**Density and mean nearest-neighbour distance of crystals that contain zinc: calculated values**

The following table holds the density and mean nearest-neighbour distance of 12 crystals that contain zinc. The values come from calculations in the unnamed code with PBEsol.

| crystal | structure | density (g/cm³) | mean nearest-neighbour distance (Å) |
|---|---|---|---|
| ZnSiO3 | Pbcm | 3.355 | 1.689 |
| MnZnAl4Te8 | C2 | 4.938 | 2.641 |
| MgZn3O4 | R3m | 5.005 | 1.968 |
| ZnS | NiAs type | 5.054 | 2.520 |
| MgZnGe2O6 | R3 | 5.575 | 1.903 |
| ZnCu2GeTeSe3 | P1 | 5.779 | 2.409 |
| Zn3Sb2 | P4_2/nmc | 6.064 | 2.623 |
| Mg2ZnHgSe4 | P4mm | 6.146 | 2.626 |
| BaZn2Ni | R3m | 6.240 | 2.613 |
| ZnCu5O6 | Amm2 | 6.269 | 1.954 |
| Zn3Hg2Se5 | Imm2 | 6.670 | 2.482 |
| ZnHg3Te2Se2 | Cm | 7.521 | 2.610 |

The density ranges from 3.355 g/cm³ for ZnSiO3 to 7.521 g/cm³ for ZnHg3Te2Se2. In this set, the mean nearest-neighbour distance does not follow the density in any clear way. For MnZnAl4Te8 and MgZn3O4, the density nearly coincides (4.938 g/cm³, 5.005 g/cm³), while the mean nearest-neighbour distance separates them (2.641 Å, 1.968 Å). Splitting the table gives 3 crystals that contain mercury, with a mean density of 6.779 g/cm³. The other crystals average 5.364 g/cm³.